This table contains 12 crystals of three elements. Their formation energy, density and density of states near the Fermi level were computed with PBEsol in VASP 6.6.1. The mean atomic mass follows from the composition and is therefore not a calculated result.

| crystal | mean atomic mass (u) | formation energy (eV/atom) | density (g/cm³) | DOS within 0.2 eV of the Fermi level (states/eV per atom) |
|---|---|---|---|---|
| TiPbS4 (Cmmm) | 63.88 | −0.5199 | 4.724 | 0.403 |
| Hg2AsI (P3m1) | 150.75 | −0.0387 | 8.655 | 0.307 |
| Mn4Fe3Pt (Pmmm) | 72.80 | −0.0060 | 11.189 | 1.358 |
| ZnCuO2 (P-4m2) | 40.23 | −0.9215 | 5.798 | 0.653 |
| Al3Sb2N (I-4m2) | 56.41 | −0.1076 | 4.486 | 0.207 |
| BiSbSe4 (P-6m2) | 107.77 | −0.0226 | 6.985 | 0.627 |
| TiBiO3 (R3m) | 60.97 | −2.1113 | 8.198 | 0.585 |
| LiPtF6 (R-3) | 39.50 | −1.7163 | 5.361 | 0.963 |
| Na2PbO2 (I4/mmm) | 57.04 | −1.0003 | 5.946 | 0.346 |
| NbCrMo (P3m1) | 80.28 | 0.0614 | 9.080 | 0.594 |
| BaNa6As (R-3m) | 43.77 | −0.0865 | 2.135 | 0.538 |
| Y3Si2F (P-4m2) | 56.98 | −1.1514 | 4.165 | 0.774 |

Among the crystals listed, Mn4Fe3Pt has the highest density, at 11.189 g/cm³, and BaNa6As the lowest, at 2.135 g/cm³. A higher density is in general accompanied by a higher mean atomic mass. An exception is formed by ZnCuO2 and Y3Si2F: ZnCuO2 has the higher density (5.798 g/cm³ against 4.165 g/cm³), yet its mean atomic mass is lower (40.23 u against 56.98 u). The lower density of Y3Si2F relative to ZnCuO2 is due to the larger volume per atom of Y3Si2F, 22.72 Å³ as opposed to 11.52 Å³, which more than offsets its heavier atoms. A further exception is formed by Mn4Fe3Pt and Hg2AsI: Mn4Fe3Pt has the higher density of the two (11.189 g/cm³ against 8.655 g/cm³), yet its mean atomic mass is lower than that of Hg2AsI (72.80 u against 150.75 u). The lower density of Hg2AsI compared with Mn4Fe3Pt, despite its heavier atoms, is explained by the greater volume per atom, 28.92 Å³ against 10.80 Å³.